## Calculated electron affinity, surface energy and minimum direct gap of films that contain barium

The table lists the electron affinity, surface energy and minimum direct gap of 9 films that contain barium, calculated with PBE in CP2K.

```
crystal	crystal structure	film	electron affinity (eV)	surface energy (J/m²)	minimum direct gap (eV)
BaSrF4(11-20)	R-3m	6.4 Å	0.8	0.5	5.2
Ba2TaBiO6(010)	C2/m	12.2 Å	2.8	0.7	2.5
BaHgO2(11-20)	R-3m	8.4 Å	2.0	0.4	2.5
Ba2YNbO6(110)	Fm-3m	9.0 Å	3.1	1.3	2.3
BaSiN2(001)	Cmce	11.3 Å	1.1	1.3	2.0
BaSeS(010)	Cc	4.9 Å	3.8	0.4	1.6
BaS(110)	rock salt	6.7 Å	2.2	0.8	1.1
BaSn2PbO6(100)	I-42m	8.8 Å	4.9	0.9	1.1
BaCd2TeC(11-20)	P3m1	6.6 Å	3.4	0.4	0.8
```

No clear relation between the surface energy and the electron affinity can be seen in this table.